Crystals of four elements, densities of states near the Fermi level

Computed with r2SCAN+rVV10 (VASP 6.6.1): densities of states near the Fermi level for 13 crystals of four elements. The crystal structures used here were relaxed with r2SCAN first. The mean atomic mass column is taken from the formula, not calculated.

```json
[
  {"crystal": "CaHgGeSb2", "structure": "P-6m2", "DOS within 0.2 eV of the Fermi level (states/eV per atom)": 0.554, "mean atomic mass (u)": 111.4},
  {"crystal": "TaAlRhRu", "structure": "P4mm", "DOS within 0.2 eV of the Fermi level (states/eV per atom)": 0.549, "mean atomic mass (u)": 103.0},
  {"crystal": "ZrTi2NbSi4", "structure": "Pmmm", "DOS within 0.2 eV of the Fermi level (states/eV per atom)": 0.522, "mean atomic mass (u)": 49.0},
  {"crystal": "Ti3WSi3Ge", "structure": "Pm", "DOS within 0.2 eV of the Fermi level (states/eV per atom)": 0.451, "mean atomic mass (u)": 60.5},
  {"crystal": "LiInAuSn", "structure": "F-43m", "DOS within 0.2 eV of the Fermi level (states/eV per atom)": 0.427, "mean atomic mass (u)": 109.4},
  {"crystal": "LaTiTeO2", "structure": "P4/mmm", "DOS within 0.2 eV of the Fermi level (states/eV per atom)": 0.424, "mean atomic mass (u)": 69.3},
  {"crystal": "La2HfTe2N2", "structure": "P-6m2", "DOS within 0.2 eV of the Fermi level (states/eV per atom)": 0.356, "mean atomic mass (u)": 105.6},
  {"crystal": "Al4CoNiPt2", "structure": "Pm", "DOS within 0.2 eV of the Fermi level (states/eV per atom)": 0.286, "mean atomic mass (u)": 77.0},
  {"crystal": "SrCaNb2O6", "structure": "I-42m", "DOS within 0.2 eV of the Fermi level (states/eV per atom)": 0.281, "mean atomic mass (u)": 41.0},
  {"crystal": "InCuAg2Au", "structure": "R3m", "DOS within 0.2 eV of the Fermi level (states/eV per atom)": 0.281, "mean atomic mass (u)": 118.2},
  {"crystal": "In2GeTe2S2", "structure": "Imm2", "DOS within 0.2 eV of the Fermi level (states/eV per atom)": 0.242, "mean atomic mass (u)": 88.8},
  {"crystal": "ZrTaNb2N4", "structure": "P-6m2", "DOS within 0.2 eV of the Fermi level (states/eV per atom)": 0.227, "mean atomic mass (u)": 64.3},
  {"crystal": "GaBSbAs", "structure": "Pmm2", "DOS within 0.2 eV of the Fermi level (states/eV per atom)": 0.029, "mean atomic mass (u)": 69.3}
]
```

The density of states near the Fermi level says little about the mean atomic mass here. CaHgGeSb2 has the highest density of states near the Fermi level (0.554 states/eV per atom), GaBSbAs the lowest (0.029 states/eV per atom). The density of states near the Fermi level of Al4CoNiPt2 and InCuAg2Au is nearly the same, 0.286 states/eV per atom vs 0.281 states/eV per atom, while the mean atomic mass is 77.0 u vs 118.2 u.